The mean nearest-neighbour distance and density of crystals of three elements from calculation

Collected below are the mean nearest-neighbour distance and density of 12 crystals of three elements, obtained from PBE calculations carried out with VASP. As for the mean atomic mass, it follows from the formula alone and is not a product of the calculations. Slightly too large volumes, and therefore slightly too low densities, are usual for PBE.

```
crystal             mean nearest-neighbour distance (Å)  density (g/cm³)  mean atomic mass (u)
Ti3AlB2 (P6_3/mmc)                                2.325            3.829                    32
Nb2VC3 (Immm)                                     2.175            7.045                    45
AlIn3O6 (R-3)                                     2.054            6.409                    47
LuAlO3 (R32)                                      2.007            7.457                    50
LaY3Al8 (I-42d)                                   2.938            4.113                    52
Na3PSe4 (P-42_1c)                                 2.527            3.435                    52
MnFePd (I4mm)                                     2.562            9.232                    72
Cd8SeS7 (P3m1)                                    2.575            4.703                    75
SrRu2As2 (I4/mmm)                                 2.625            7.268                    88
LuScAs2 (P4/mmm)                                  2.801            6.980                    92
Lu2Se2S (P-6m2)                                   2.717            6.344                   108
Ca2Sn3Pb3 (P-4m2)                                 3.433            7.575                   132
```

No crystal in the table exceeds Ca2Sn3Pb3 in mean nearest-neighbour distance (3.433 Å), and none falls below LuAlO3 (2.007 Å). Where the mean nearest-neighbour distance is larger, the mean atomic mass is usually higher too. The tendency is not without exceptions. Thus Ti3AlB2 has a larger mean nearest-neighbour distance than LuAlO3 (2.325 Å against 2.007 Å), yet its mean atomic mass is lower: 32 u compared with 50 u. In the case of LaY3Al8 and SrRu2As2, the trend fails as well. With 2.938 Å, the mean nearest-neighbour distance of LaY3Al8 is larger than that of SrRu2As2 (2.625 Å), whereas the mean atomic mass of LaY3Al8, at 52 u, is lower than the 88 u of SrRu2As2.